Here we list 18 crystals that contain vanadium together with their densities of states near the Fermi level. The values are results of LDA calculations that we run in Quantum ESPRESSO 7.5. We take the structures from an earlier relaxation with PBEsol. Unlike the other values, the mean atomic mass follows directly from the formula.

<table>
<tr><th>crystal</th><th>DOS within 0.2 eV of the Fermi level (states/eV per atom)</th><th>mean atomic mass (u)</th></tr>
<tr><td>TaVN (P4/nmm)</td><td>0.414</td><td>82.0</td></tr>
<tr><td>VGe2Sn (P-4m2)</td><td>0.795</td><td>78.7</td></tr>
<tr><td>TaVH (Cm)</td><td>0.615</td><td>77.6</td></tr>
<tr><td>NbVSe4 (Cmmm)</td><td>0.758</td><td>76.6</td></tr>
<tr><td>Ta2VN3 (P-62m)</td><td>0.210</td><td>75.8</td></tr>
<tr><td>HfVMoC2 (R3m)</td><td>0.317</td><td>69.9</td></tr>
<tr><td>VSe2 (rutile)</td><td>0.921</td><td>69.6</td></tr>
<tr><td>VAs (Pnma)</td><td>0.572</td><td>62.9</td></tr>
<tr><td>CsVCuN2 (P-4m2)</td><td>0.476</td><td>55.1</td></tr>
<tr><td>V2SnPbO6 (Fm-3m)</td><td>0.359</td><td>52.4</td></tr>
<tr><td>TiVSi (half-Heusler)</td><td>1.238</td><td>42.3</td></tr>
<tr><td>ZrVC2 (R-3m)</td><td>0.437</td><td>41.5</td></tr>
<tr><td>Sr2VO4 (I4/mmm)</td><td>0.337</td><td>41.5</td></tr>
<tr><td>VFeSi2 (P2_1)</td><td>0.819</td><td>40.7</td></tr>
<tr><td>V4P2O (P-6m2)</td><td>1.194</td><td>40.2</td></tr>
<tr><td>TiVMoN3 (P3m1)</td><td>0.506</td><td>39.5</td></tr>
<tr><td>ZrTiVN3 (I4mm)</td><td>0.550</td><td>38.7</td></tr>
<tr><td>KVCuN2 (P-4m2)</td><td>0.483</td><td>36.3</td></tr>
</table>

Across the table, density of states near the Fermi level and mean atomic mass vary without a clear pattern between them. CsVCuN2 and KVCuN2 show that a similar density of states near the Fermi level (0.476 states/eV per atom and 0.483 states/eV per atom) can go with clearly different mean atomic masses (55.1 u and 36.3 u).